### Band gap, ionisation energy and electron affinity of films that contain indium

In this example, 19 films that contain indium are compared. Their band gap, ionisation energy and electron affinity were calculated with HSE06@PBE, using GPAW. For the relaxation of the crystal structures, which was done before these calculations, r2SCAN had been used.

| crystal | crystal structure | film | band gap (eV) | ionisation energy (eV) | electron affinity (eV) |
|---|---|---|---|---|---|
| GaInO3(11-20) | R3c | 7.9 Å | 2.828 | 8.1 | 5.26 |
| TaInO4(001) | P2/c | 10.3 Å | 4.466 | 8.0 | 3.52 |
| LiInO2(110) | I4_1/amd | 6.1 Å | 3.116 | 6.7 | 3.56 |
| InAgS2(110) | I-42d | 8.4 Å | 2.252 | 6.7 | 4.41 |
| MgInBr3(001) | Pnma | 7.6 Å | 3.858 | 6.6 | 2.76 |
| LuInO3(10-11) | R-3 | 9.2 Å | 3.301 | 6.4 | 3.09 |
| AlGa2InP4(010) | Cm | 5.9 Å | 1.877 | 6.1 | 4.19 |
| Al2InP3(100) | Imm2 | 5.9 Å | 1.273 | 5.9 | 4.67 |
| Al2InAs3(11-20) | P3m1 | 4.1 Å | 2.550 | 5.9 | 3.35 |
| AlInP2(100) | P-4m2 | 18.0 Å | 1.763 | 5.7 | 3.97 |
| AgInTe2(110) | I-42d | 6.8 Å | 1.632 | 5.7 | 4.10 |
| Ga2InAsP2(010) | Cm | 8.0 Å | 1.901 | 5.6 | 3.70 |
| Ga3InAs2P2(010) | Cm | 6.0 Å | 1.017 | 5.6 | 4.55 |
| InCl(001) | Cmcm | 11.2 Å | 2.352 | 5.5 | 3.11 |
| In3AsP2(010) | Imm2 | 12.6 Å | 1.348 | 5.4 | 4.06 |
| AlInSbP(11-20) | R3m | 8.6 Å | 1.706 | 5.4 | 3.68 |
| Al2GaInSb2P2(010) | Cm | 6.2 Å | 1.076 | 5.3 | 4.18 |
| Ga2In3P5(100) | C2 | 18.0 Å | 1.781 | 4.9 | 3.14 |
| AlIn2Sb2As(010) | Imm2 | 19.8 Å | 0.826 | 4.8 | 4.00 |

When the crystals are compared in pairs, the one with the higher ionisation energy usually also has the larger band gap. Not all crystals follow the trend, as Al2InP3(100) and InCl(001) show. The ionisation energy is higher for Al2InP3(100) (5.9 eV versus 5.5 eV), but the band gap of Al2InP3(100), 1.273 eV, is smaller than that of InCl(001), 2.352 eV. Another exception is seen when Ga3InAs2P2(010) is compared with Ga2In3P5(100). Although the ionisation energy of Ga3InAs2P2(010) is higher (5.6 eV versus 4.9 eV), the band gap of Ga3InAs2P2(010) is smaller, with 1.017 eV against 1.781 eV. A mean band gap of 3.428 eV is found for the 4 crystals that contain oxygen, and one of 1.814 eV for all the others. For TaInO4(001), the band gap is largest in the table, at 4.466 eV. For AlIn2Sb2As(010), it is smallest, at 0.826 eV.